The table lists the formation energy, density, band gap and bulk modulus of 15 crystals of space group P3m1, calculated with HSE06 in the unnamed plane-wave code.

| crystal | formation energy (eV/atom) | density (g/cm³) | band gap (eV) | bulk modulus (GPa) |
|---|---|---|---|---|
| MgZnS2 | -1.26 | 3.0 | 3.6 | 66.09 |
| MgTiN2 | -1.30 | 3.9 | 2.6 | 198.75 |
| AlAgS2 | -0.83 | 4.5 | 2.8 | 82.01 |
| VMoSi2C4 | 0.06 | 4.7 | 0.0 | 236.45 |
| AgGaS2 | -0.48 | 5.3 | 1.8 | 78.74 |
| GaB2SbAs2 | 0.05 | 5.6 | 1.0 | 99.09 |
| NbVN2 | -0.82 | 6.2 | 0.0 | 260.01 |
| HfMoSi2C4 | 0.11 | 6.5 | 0.0 | 201.18 |
| WMoSi2C4 | 0.23 | 7.0 | 0.0 | 248.44 |
| MgHfN2 | -1.43 | 7.7 | 3.5 | 184.70 |
| ZrTa2SiC4 | -0.06 | 8.1 | 0.0 | 190.80 |
| Ta2NbSiC4 | -0.03 | 8.5 | 0.0 | 220.03 |
| AlWN2 | -0.57 | 9.1 | 0.0 | 267.70 |
| HfTa2SiC4 | -0.06 | 9.5 | 0.0 | 195.39 |
| NiAuSnSb | -0.21 | 10.4 | 0.0 | 103.36 |

Of all crystals listed, AlWN2 has the highest bulk modulus (267.70 GPa), while MgZnS2 has the lowest bulk modulus (66.09 GPa). A larger band gap generally goes with a lower bulk modulus, although not in every case.

The tendency does not hold for MgTiN2 and NiAuSnSb. Although MgTiN2 has a larger band gap, 2.6 eV compared with 0.0 eV, its bulk modulus of 198.75 GPa is higher than the 103.36 GPa of NiAuSnSb. Another counterexample is MgHfN2. Although its band gap (3.5 eV) is larger than that of AgGaS2 (1.8 eV), its bulk modulus (184.70 GPa) is higher than that of AgGaS2 (78.74 GPa).